**Table of band gap and ionisation energy for films with (110) faces**

This table covers 11 films with (110) faces. Their band gap and ionisation energy were calculated with TPSS using VASP 6.6.1. The geometries used here come from an earlier relaxation with PBE.

```
crystal	crystal structure	film	band gap (eV)	ionisation energy (eV)
Li2BrCl(110)	P4/mmm	16.0 Å	5.61	6.9
SiS2(110)	I-42d	13.4 Å	2.63	6.9
TiO2(110)	rutile	13.1 Å	2.16	7.4
SiC(110)	zinc blende	13.9 Å, H-capped	1.65	5.1
AlP(110)	zinc blende	15.6 Å	1.33	5.8
Li3As(110)	Fm-3m	19.5 Å	1.32	4.0
Li3Sb(110)	Fm-3m	13.9 Å	1.15	3.9
Cs2PtI2Br4(110)	–	8 Å, I at the surface	1.14	5.8
Pb2TeS(110)	P4/mmm	6.3 Å	1.03	4.5
GaSb(110)	zinc blende	17.6 Å	0.42	4.5
NbN(110)	I4_1md	5.1 Å	0.19	2.9
```

In this set the band gap is largest for Li2BrCl(110) (5.61 eV) and smallest for NbN(110) (0.19 eV). Crystals with a larger band gap tend to have a higher ionisation energy as well. Li3Sb(110) runs against this tendency: its band gap of 1.15 eV is larger than that of GaSb(110) (0.42 eV), yet its ionisation energy, 3.9 eV, is lower than the 4.5 eV of GaSb(110). The 3 crystals that contain lithium have a mean band gap of 2.69 eV. The others average 1.32 eV.